Table of volume per atom and minimum direct gap for crystals that contain bromine

For 7 crystals that contain bromine, PBEsol calculations in VASP yield the volume per atom and minimum direct gap shown in the table. We take the mean atomic mass from the formula. It is not a calculation result.

```json
[
  {"crystal": "NaMgHBr2 (Pmmm)", "volume per atom (Å³)": 20.8, "mean atomic mass (u)": 41.6, "minimum direct gap (eV)": 3.82},
  {"crystal": "Li4BrCl3 (C2/m)", "volume per atom (Å³)": 17.1, "mean atomic mass (u)": 26.8, "minimum direct gap (eV)": 5.50},
  {"crystal": "Cs2BrClO6 (Cm)", "volume per atom (Å³)": 19.5, "mean atomic mass (u)": 47.7, "minimum direct gap (eV)": 4.03},
  {"crystal": "K2PdBr4 (P4/mmm)", "volume per atom (Å³)": 33.1, "mean atomic mass (u)": 72.0, "minimum direct gap (eV)": 1.18},
  {"crystal": "Cs4CaPb3Br12 (Im-3m)", "volume per atom (Å³)": 39.5, "mean atomic mass (u)": 107.6, "minimum direct gap (eV)": 2.27},
  {"crystal": "K2Ge2Br3Cl3 (P-4m2)", "volume per atom (Å³)": 29.6, "mean atomic mass (u)": 57.0, "minimum direct gap (eV)": 0.29},
  {"crystal": "In2BrN (R3m)", "volume per atom (Å³)": 23.5, "mean atomic mass (u)": 80.9, "minimum direct gap (eV)": 0.54}
]
```

Li4BrCl3 has the largest minimum direct gap in the table, at 5.50 eV, and K2Ge2Br3Cl3 the smallest, at 0.29 eV. Crystals with a larger minimum direct gap mostly have a smaller volume per atom. Cs4CaPb3Br12 and K2Ge2Br3Cl3 go the other way. Cs4CaPb3Br12 has the larger minimum direct gap, 2.27 eV against 0.29 eV, and still its volume per atom is larger, 39.5 Å³ against 29.6 Å³.